## Degree of spin polarisation near the Fermi level, density of states near the Fermi level and maximum atomic spin moment of crystals that contain titanium

We calculated degree of spin polarisation near the Fermi level, density of states near the Fermi level and maximum atomic spin moment for 9 crystals that contain titanium. All values come from PBEsol calculations carried out in GPAW 26.7.0. The crystal structures used here had been relaxed beforehand with PBE.

| crystal | structure | degree of spin polarisation (%) | DOS within 0.2 eV of the Fermi level (states/eV per atom) | max. spin moment of an atom (μB) |
|---|---|---|---|---|
| TiVO4 | Cmmm | 99 | 0.48 | 0.92 |
| TiNbO4 | I-4m2 | 64 | 0.61 | 0.37 |
| Hf2TiSe6 | Immm | 60 | 0.55 | 0.48 |
| TiFe2Pd | P4mm | 59 | 0.82 | 2.79 |
| Ba2TiRuO6 | Fm-3m | 56 | 0.31 | 1.22 |
| TiAu | Pmma | 20 | 0.96 | 0.52 |
| TiCoRuW | P4mm | 7 | 0.79 | 0.69 |
| TiWSn6 | C2/m | 4 | 0.82 | 0.24 |
| Ti2Co5NiW2 | P4/mmm | 4 | 1.04 | 1.33 |

As a rule, though not without exceptions, the density of states near the Fermi level is lower for crystals whose degree of spin polarisation near the Fermi level is higher. The comparison of TiNbO4 with Ba2TiRuO6 runs against the tendency: the degree of spin polarisation near the Fermi level of TiNbO4 is higher (64 % against 56 %), whereas its density of states near the Fermi level is higher (0.61 states/eV per atom against 0.31 states/eV per atom). Among these crystals, Ti2Co5NiW2 has the highest density of states near the Fermi level, 1.04 states/eV per atom, and Ba2TiRuO6 has the lowest, 0.31 states/eV per atom.